# Calculated minimum direct gaps for crystals that contain zinc

LDA calculations in SIESTA supply the minimum direct gaps for the 13 crystals that contain zinc of this table. The crystal structures were relaxed with PBE beforehand. The column of mean atomic mass is taken from the formula of each crystal.

| crystal | structure | minimum direct gap (eV) | mean atomic mass (u) |
|---|---|---|---|
| MgZnSeS | R3m | 1.8 | 50 |
| ZnSnO3 | R3c | 1.1 | 46 |
| ZnCdSeS | R3m | 0.9 | 72 |
| Zn4CdS5 | I-4m2 | 1.7 | 53 |
| ZnSe | wurtzite | 1.1 | 72 |
| ZnTe | wurtzite | 1.1 | 96 |
| MgZnSi2O6 | Pmc2_1 | 4.5 | 24 |
| ZnS | P6_3mc | 2.1 | 49 |
| Zn5SeS4 | R3m | 1.4 | 53 |
| Sr3Nb2ZnO9 | P-3m1 | 2.9 | 44 |
| ZnGeO3 | R-3 | 2.2 | 37 |
| ZnSiO3 | R32 | 3.6 | 28 |
| MgZn7O8 | Pm | 1.1 | 38 |

Crystals with a larger minimum direct gap tend to have a lower mean atomic mass, though not in every case. MgZnSeS runs against this: its minimum direct gap is larger than that of MgZn7O8 (1.8 eV against 1.1 eV), yet its mean atomic mass is higher (50 u against 38 u).

Zn4CdS5 and ZnSnO3 form a further exception: Zn4CdS5 has the larger minimum direct gap (1.7 eV against 1.1 eV), yet its mean atomic mass is higher than that of ZnSnO3 (53 u against 46 u). The largest minimum direct gap is found for MgZnSi2O6 and the smallest for ZnCdSeS, with 4.5 eV and 0.9 eV. A mean minimum direct gap of 2.6 eV holds for the 6 crystals that contain oxygen, and one of 1.4 eV for the others.